## Crystals that contain sulfur and their band gaps

The numbers below are calculated, not measured. They give band gaps for 12 crystals that contain sulfur, from PBEsol+D3(BJ) runs in PySCF. All crystal structures come from an earlier relaxation with PBE+D3(BJ). The mean atomic mass column comes straight from the formula, not from the calculations.

```
crystal     structure  mean atomic mass (u)  band gap (eV)
SnSeS            C2/m                 76.58           0.62
In8Se5S3         P3m1                 88.10           0.22
SnSeS            P2/m                 76.58           0.63
Al8Se5S3         P3m1                 44.18           1.03
BiSbTe2S          R3m                123.60           0.16
Al2SeS           P3m1                 41.25           1.16
InS              C2/m                 73.44           0.69
Al4TeSeS2        P3m1                 47.33           0.20
LiS2ClO2         Imm2                 23.08           1.79
In6Te2Se3S         Cm                101.09           0.52
Bi4Te3Se2S         Pm                140.87           0.48
Ga8Se5S3         P3m1                 65.55           0.67
```

There is a rough inverse trend. A larger band gap mostly comes with a lower mean atomic mass. Compare SnSeS (C2/m) with Al4TeSeS2. SnSeS (C2/m) has a larger band gap (0.62 eV against 0.20 eV). Its mean atomic mass, though, is higher: 76.58 u against 47.33 u. In Al8Se5S3 1.03 eV, Ga8Se5S3 0.67 eV, In8Se5S3 0.22 eV, one element is replaced by the next one down its group. Each step lowers the band gap.

Not all of these crystals may be possible to make. The calculations do not show that, and some exist only on paper.